**Calculated formation energy, refractive index at 589 nm and refractive index at 193 nm for crystals of space group P4_2/mnm**

The table lists formation energy, refractive index at 589 nm and refractive index at 193 nm for 6 crystals of space group P4_2/mnm. All values were calculated at the PBEsol level with VASP 6.6.1.

| crystal | formation energy (eV/atom) | refractive index at 589 nm | refractive index at 193 nm |
|---|---|---|---|
| In3Os | 0.0202 | 4.708 | 0.95 |
| Ta2PdO6 | -2.2448 | 2.436 | 1.95 |
| In3Fe | 0.0145 | 5.562 | 0.55 |
| BeO | -2.8264 | 1.755 | 1.95 |
| Ta2ZnO6 | -2.6075 | 2.585 | 1.61 |
| BeS | -1.0391 | 2.480 | 3.76 |

Crystals with a higher refractive index at 589 nm mostly have a higher formation energy as well. Compare In3Fe (refractive index at 589 nm 5.562, formation energy 0.0145 eV/atom) with In3Os (refractive index at 589 nm 4.708, formation energy 0.0202 eV/atom). Here the crystal with the higher refractive index at 589 nm has the lower formation energy.